Listed below are the electron affinity and band gap of 13 single layers. All values were obtained from calculations with PBEsol+D3(BJ) in GPAW. Prior to these calculations, all structures were relaxed with r2SCAN+D3(BJ).

| crystal | electron affinity (eV) | band gap (eV) |
|---|---|---|
| CaMg2Cl6 | 2.9 | 5.5 |
| AsPO4 | 3.9 | 4.4 |
| Ge3Sb2O9 | 2.2 | 4.2 |
| SbAsO4 | 2.7 | 3.8 |
| BiBr3 | 4.3 | 2.9 |
| PbI2 | 3.6 | 2.5 |
| GaSe | 3.6 | 2.0 |
| AuBr | 3.3 | 2.0 |
| Sn3Se2S4 | 5.2 | 1.0 |
| Bi2Te3 | 4.5 | 0.9 |
| Bi2Se3 | 4.9 | 0.9 |
| As2Se3 | 4.2 | 0.7 |
| Sb2Te2Se | 4.5 | 0.6 |

As a rule, the crystals with the larger electron affinity are those with the smaller band gap. An exception is found in AsPO4 and AuBr: AsPO4 has the larger electron affinity of the two (3.9 eV against 3.3 eV), yet its band gap is larger than that of AuBr (4.4 eV against 2.0 eV). In this set, the band gap is largest for CaMg2Cl6 and smallest for Sb2Te2Se, with values of 5.5 eV and 0.6 eV. The 5 crystals that contain selenium have a mean band gap of 1.0 eV, the others one of 3.3 eV.